The density of states near the Fermi level and formation energy listed here for 14 crystals of space group P4/nmm are calculated values. We obtained them with PBEsol in Quantum ESPRESSO 7.5. The column with the mean atomic mass was not calculated. It is simply worked out from the chemical formula.

| crystal | DOS within 0.2 eV of the Fermi level (states/eV per atom) | formation energy (eV/atom) | mean atomic mass (u) |
|---|---|---|---|
| ZrPtSiP | 0.425 | −0.7789 | 86 |
| NiPdGe | 0.164 | −0.5050 | 79 |
| TiAlN2 | 0.192 | −1.6475 | 26 |
| LaFeSi | 0.905 | −0.6201 | 74 |
| YMnSi | 0.787 | −0.6205 | 57 |
| LaNi2As2 | 0.414 | −0.8938 | 81 |
| FeRu | 1.034 | 0.1075 | 78 |
| TaPdGe | 0.639 | −0.2480 | 120 |
| NbGeSb | 0.265 | −0.4137 | 96 |
| TiHg | 1.032 | −0.0955 | 124 |
| ZrTaC2 | 0.235 | −0.8150 | 74 |
| ZrCuGe2 | 0.422 | −0.5676 | 75 |
| CaGaN | 0.146 | −0.8200 | 41 |
| VWN | 0.423 | −0.4834 | 83 |

Of the crystals listed, FeRu has the highest formation energy (0.1075 eV/atom) and TiAlN2 the lowest (−1.6475 eV/atom). Across the table, a higher mean atomic mass tends to go with a higher formation energy.

Compare LaNi2As2 with LaFeSi. Although LaNi2As2 has the higher mean atomic mass (81 u, against 74 u), its formation energy of −0.8938 eV/atom is lower than the −0.6201 eV/atom of LaFeSi. A further exception is ZrPtSiP. Its mean atomic mass is higher than that of FeRu (86 u against 78 u), but its formation energy is lower (−0.7789 eV/atom against 0.1075 eV/atom). If you separate the 3 crystals that contain nitrogen from the others, their mean formation energy is −0.9836 eV/atom, against −0.4955 eV/atom for the remainder.